The table below lists the substitution energy and distance to the site's neighbours of 11 point defects in crystals that contain antimony, calculated with PET-OMAD-S in UPET.

```
crystal       crystal structure                      defect  substitution energy (eV)  mean distance to neighbours (Å)
CaGaAgSb2                  P3m1  In-doped, cell of 30 atoms                      2.17                             3.49
Tl2BiSbTe4                  P-1  Zn-doped, cell of 32 atoms                      0.79                             3.14
Hf4CoIr3Sb4               P-43m  Sn-doped, cell of 24 atoms                      0.26                             2.93
Ta3Sb                     Pm-3n  Si-doped, cell of 32 atoms                     -0.66                             2.85
Al5GaSb6                     Pm  Sn-doped, cell of 24 atoms                      0.42                             2.81
AlGaIn2Sb4                P-4m2  Mg-doped, cell of 32 atoms                      0.10                             2.76
Al4Ga4Sb5As3                 Cm  Sn-doped, cell of 32 atoms                      0.49                             2.75
AlGa2Sb2As                 P3m1  Cd-doped, cell of 24 atoms                      0.83                             2.69
ScPtSb             half-Heusler  Hf-doped, cell of 48 atoms                      0.76                             2.69
AlGa4InSb6                 P3m1  Si-doped, cell of 36 atoms                      0.78                             2.63
GaSb                   wurtzite  Si-doped, cell of 36 atoms                      0.70                             2.61
```

The largest distance to the site's neighbours in the table belongs to In-doped CaGaAgSb2 (3.49 Å), the smallest to Si-doped GaSb (2.61 Å). There is no evident trend linking substitution energy to distance to the site's neighbours in the data below.